Crystals that contain titanium compared by Poisson's ratio, Young's modulus and heat capacity at 300 K

For 8 crystals that contain titanium we computed the Poisson's ratio, Young's modulus and heat capacity at 300 K at the PET-OMAD-S level in UPET. The results are given in the following table.

\begin{tabular}{lrrrr}
\hline
crystal & structure & Poisson's ratio & Young's modulus (GPa) & isobaric heat capacity at 300 K (J/(K·mol of atoms)) \\
\hline
Sc2TiB6 & R-3m & 0.12 & 451.91 & 16 \\
Hf2TiC3 & Immm & 0.22 & 389.90 & 19 \\
Ti2TaC2N & P-3m1 & 0.24 & 423.13 & 18 \\
TiNiSi & Pnma & 0.25 & 260.04 & 22 \\
TiSi2C3 & I-4m2 & 0.33 & 202.30 & 16 \\
TiAg & P4/nmm & 0.37 & 88.48 & 24 \\
TiNbMo2 & Heusler & 0.41 & 99.20 & 24 \\
Hf3TiH8 & I4/mmm & 0.43 & 54.30 & 10 \\
\hline
\end{tabular}

The Young's modulus and the Poisson's ratio mostly move in opposite directions here. A crystal with a higher Young's modulus usually has a lower Poisson's ratio. For Ti2TaC2N against Hf2TiC3 it works the other way: the higher Young's modulus belongs to Ti2TaC2N (423.13 GPa against 389.90 GPa), but the Poisson's ratio of Ti2TaC2N is higher (0.24 against 0.22). The 3 crystals that contain carbon have a mean Young's modulus of 338.44 GPa, compared with 190.79 GPa for the others. For the Young's modulus, the range runs from 54.30 GPa for Hf3TiH8 up to 451.91 GPa for Sc2TiB6.